Results for crystals of three elements: band gap, effective hole mass and effective electron mass

Runs with rSCAN in GPAW 26.7.0 give the band gap, effective hole mass and effective electron mass of 7 crystals of three elements shown below. A prior relaxation with PBEsol supplies the structures used here.

```json
[
  {"crystal": "LiInO2 (I4_1/amd)", "band gap (eV)": 2.5, "hole mass (mₑ)": 0.968, "electron mass (mₑ)": 0.306},
  {"crystal": "KLi3I4 (Pm-3m)", "band gap (eV)": 4.4, "hole mass (mₑ)": 0.761, "electron mass (mₑ)": 0.324},
  {"crystal": "Al2AsP (P3m1)", "band gap (eV)": 1.6, "hole mass (mₑ)": 0.381, "electron mass (mₑ)": 0.334},
  {"crystal": "LiGaS2 (P-3m1)", "band gap (eV)": 1.8, "hole mass (mₑ)": 0.537, "electron mass (mₑ)": 0.395},
  {"crystal": "NaYSe2 (R-3m)", "band gap (eV)": 2.2, "hole mass (mₑ)": 0.463, "electron mass (mₑ)": 0.503},
  {"crystal": "NaScSe2 (R-3m)", "band gap (eV)": 1.6, "hole mass (mₑ)": 0.397, "electron mass (mₑ)": 0.652},
  {"crystal": "YAlN2 (C2)", "band gap (eV)": 2.3, "hole mass (mₑ)": 0.499, "electron mass (mₑ)": 0.672}
]
```

Of the crystals listed, 3 contain lithium. Their mean band gap is 2.9 eV, that of the others 1.9 eV. Sorting by effective hole mass roughly sorts by band gap too: the larger the effective hole mass, the larger the band gap, on the whole. Exceptions exist, among them LiInO2 and KLi3I4. The effective hole mass of LiInO2 is larger (0.968 mₑ versus 0.761 mₑ), while its band gap is smaller (2.5 eV versus 4.4 eV).